This table gives the density and volume per atom of 11 crystals that contain germanium. The values are results of calculations with Tersoff in LAMMPS 22 Jul 2025. Unlike the other columns, the mean atomic mass requires no calculation. The formula determines it.

```
crystal         mean atomic mass (u)  density (g/cm³)  volume per atom (Å³)
SiGe7 (P-4m2)                     67            5.000                  22.3
Si3Ge5 (P1)                       56            4.659                  19.9
SiGe3 (C2/m)                      61            4.655                  21.9
SiGe3 (P6_3mc)                    61            4.655                  21.9
SiGe3 (P3m1)                      61            4.655                  21.9
Si3Ge5 (P3m1)                     56            4.299                  21.6
Si3Ge5 (Pm)                       56            4.299                  21.6
SiGe (Pmc2_1)                     50            3.931                  21.3
Si2Ge (Imma)                      43            3.420                  20.8
Si5Ge (Pm)                        36            2.885                  20.4
Si9Ge (I-4)                       33            2.665                  20.3
```

Crystals with a larger volume per atom tend to have a higher mean atomic mass as well. The rule is not strict. Compare Si2Ge and Si3Ge5 (P1). The volume per atom of Si2Ge is larger, at 20.8 Å³ against 19.9 Å³. Yet its mean atomic mass is lower: 43 u against 56 u. The volume per atom spans a range from 19.9 Å³ for Si3Ge5 (P1) to 22.3 Å³ for SiGe7.